For each of 7 crystals that contain strontium, the table shows the band gap and effective electron mass. These figures were computed with rMGGAC, using VASP 6.6.1. The structures come from an earlier relaxation with r2SCAN.

| crystal | structure | band gap (eV) | electron mass (mₑ) |
|---|---|---|---|
| SrWO4 | I4_1/a | 5.050 | 3.316 |
| NaSrP | half-Heusler | 2.391 | 0.825 |
| NaSrSb | half-Heusler | 2.264 | 0.644 |
| SrPH | R3m | 1.417 | 0.405 |
| SrMgTe2 | R-3m | 2.561 | 0.390 |
| SrAsH | R3m | 1.288 | 0.386 |
| SrSbH | R3m | 0.868 | 0.359 |

Crystals with a larger effective electron mass tend to have a larger band gap as well. Not every crystal fits. NaSrSb has the larger effective electron mass (0.644 mₑ, against 0.390 mₑ for SrMgTe2) but the smaller band gap (2.264 eV, against 2.561 eV).

Replacing one element by the next one down its group lowers the effective electron mass each time: SrPH 0.405 mₑ, SrAsH 0.386 mₑ, SrSbH 0.359 mₑ. Among these crystals, SrWO4 has the largest effective electron mass (3.316 mₑ) and SrSbH the smallest effective electron mass (0.359 mₑ).